Here we look at 6 point defects in crystals that contain aluminium. Their defect formation energy, density of states near the Fermi level and maximum shift of a host atom were calculated with LDA, using the unnamed plane-wave code, and are given in the table.

| crystal | crystal structure | defect | defect formation energy (eV) | DOS within 0.4 eV of the Fermi level (states/eV per atom) | max. shift of a host atom (Å) |
|---|---|---|---|---|---|
| Al2Ga4PN5 | P3m1 | Al vacancy (next to 1 N), cell of 35 atoms | 0.220 | 0.057 | 0.69 |
| Al3GaIn2As6 | C2/m | In vacancy, cell of 35 atoms | 1.114 | 0.408 | 0.45 |
| Ti5Al2C3 | R-3m | O interstitial, cell of 41 atoms | -4.391 | 0.340 | 0.12 |
| MgSc4Al2Cd | R-3m | Sc-on-Al antisite, cell of 32 atoms | 2.023 | 0.922 | 0.13 |
| TiTaAl2 | C2/m | Ta-on-Al antisite (next to 4 Al, 4 Ta and 4 Ti), cell of 36 atoms | 0.846 | 0.614 | 0.07 |
| AlGaBiAs | R3m | Ga vacancy, cell of 27 atoms | 1.673 | 0.269 | 0.72 |

Most of the time, the crystals whose maximum shift of a host atom is larger are the ones whose density of states near the Fermi level is lower. The In vacancy in Al3GaIn2As6 and the O interstitial in Ti5Al2C3 depart from this pattern. The maximum shift of a host atom is larger for the In vacancy in Al3GaIn2As6 (0.45 Å) than for the O interstitial in Ti5Al2C3 (0.12 Å), yet the density of states near the Fermi level of the In vacancy in Al3GaIn2As6, at 0.408 states/eV per atom, is higher than the 0.340 states/eV per atom found for the O interstitial in Ti5Al2C3.

For the 3 crystals in the table that contain gallium, the mean maximum shift of a host atom comes to 0.62 Å. For all the others it is 0.11 Å. The maximum shift of a host atom ranges from 0.07 Å for the Ta-on-Al antisite in TiTaAl2 up to 0.72 Å for the Ga vacancy in AlGaBiAs.

The defect energies are for neutral defects, where atoms are exchanged with the pure elements.